The workflow computed Fermi velocity, mean nearest-neighbour distance and lattice parameter b for 11 crystals of space group C2/m. It used PW91 as the method and SIESTA as the program. The results are collected in the following table. Mean atomic masses are taken from the chemical formulas. They are not outputs of the calculations.

| crystal | mean Fermi velocity (×10⁵ m/s) | mean atomic mass (u) | mean nearest-neighbour distance (Å) | b (Å) |
|---|---|---|---|---|
| Ta2I | 3.5 | 162.9 | 2.757 | 3.5115 |
| Ta2Br | 3.8 | 147.3 | 2.707 | 3.4123 |
| Ta2Cl | 4.1 | 132.4 | 2.634 | 3.3651 |
| ZnNiS2 | 2.5 | 47.0 | 2.272 | 3.3340 |
| Al2PtRh | 5.1 | 88.0 | 2.606 | 2.9550 |
| Al2CuRh | 7.0 | 55.1 | 2.591 | 2.8904 |
| Al2NiRh | 4.2 | 53.9 | 2.530 | 2.8817 |
| Al2CoRh | 3.6 | 54.0 | 2.525 | 2.8401 |
| AgPt2Ir | 2.6 | 172.6 | 2.749 | 2.7781 |
| AgIrRu2 | 2.8 | 125.6 | 2.673 | 2.7489 |
| Cu2AgIr | 3.8 | 106.8 | 2.643 | 2.6722 |

The highest Fermi velocity in the table is that of Al2CuRh, 7.0 ×10⁵ m/s. The lowest is that of ZnNiS2, 2.5 ×10⁵ m/s. No clear tendency links the mean nearest-neighbour distance to the Fermi velocity in these data. Going down the group in the series Ta2Cl 4.1 ×10⁵ m/s, Ta2Br 3.8 ×10⁵ m/s, Ta2I 3.5 ×10⁵ m/s, the Fermi velocity decreases at every step.